### Crystals of space group P4/mmm: maximum zone-centre phonon frequency without LO shift and transverse speed of sound

The following table gives maximum zone-centre phonon frequency without LO shift and transverse speed of sound for each of 16 crystals of space group P4/mmm, as calculated at the PBEsol level in Quantum ESPRESSO 7.5.

```
crystal	max. phonon at Γ, no LO shift (cm⁻¹)	transverse speed of sound (km/s)
Ba2ScTaO6	749	3.8
HfTaC2	643	4.0
Ti2CN	611	6.3
CaHfSO2	560	3.5
VWSi4	435	4.9
NbAlRu2	374	3.6
TiAl2Co	362	4.3
BaSrF4	337	2.5
FeNi	304	3.4
NbMo3	274	3.3
TiTaW2	270	2.1
Ti2GaCu	256	3.0
TaCo2Ir	247	3.2
K2CuBr4	233	1.5
Hg2SeS	206	1.6
BaSrCl4	200	2.0
```

The highest transverse speed of sound in the table belongs to Ti2CN, at 6.3 km/s, and the lowest to K2CuBr4, at 1.5 km/s. There is a general tendency for the transverse speed of sound to be higher in crystals whose maximum zone-centre phonon frequency without LO shift is higher. An exception is found in Ba2ScTaO6 and VWSi4. The maximum zone-centre phonon frequency without LO shift is 749 cm⁻¹ for Ba2ScTaO6 and 435 cm⁻¹ for VWSi4, so Ba2ScTaO6 has the higher maximum zone-centre phonon frequency without LO shift, while its transverse speed of sound, 3.8 km/s, is lower than that of VWSi4, 4.9 km/s.